For 16 crystals of the Cu3Au type that contain zirconium, the densities listed in the table are results of calculations carried out with the unnamed code at the PBE level. The column of mean atomic masses derives from the formulas and not from the calculations.

| crystal | density (g/cm³) | mean atomic mass (u) |
|---|---|---|
| ZrAs3 | 6.8 | 79.00 |
| Zr3H | 6.0 | 68.67 |
| ZrSi3 | 4.6 | 43.87 |
| ZrMo3 | 9.0 | 94.77 |
| Zr3Cl | 5.9 | 77.28 |
| ZrTa3 | 13.3 | 158.52 |
| Zr3Mn | 6.5 | 82.15 |
| ZrV3 | 6.3 | 61.01 |
| ZrB3 | 5.1 | 30.91 |
| Zr3B | 6.6 | 71.12 |
| ZrP3 | 4.7 | 46.04 |
| Zr3Si | 6.3 | 75.44 |
| CaZr3 | 5.2 | 78.44 |
| Zr3Ti | 6.1 | 80.38 |
| NaZr3 | 5.3 | 74.17 |
| Zr3S | 6.6 | 76.43 |

Taken together, the entries show the mean atomic mass growing with the density in most cases, so that a higher density mostly goes with a higher mean atomic mass. One departure from the trend concerns ZrV3 and CaZr3. Although the density of ZrV3 is higher, at 6.3 g/cm³ compared with 5.2 g/cm³, its mean atomic mass is lower, 61.01 u against 78.44 u.

That CaZr3 is less dense than ZrV3 even though its atoms are heavier is due to the room they take up, with a volume per atom of 25.2 Å³ compared with 16.2 Å³ for ZrV3. Of the crystals in the table, ZrTa3 has the highest density, at 13.3 g/cm³, while ZrSi3 has the lowest, at 4.6 g/cm³.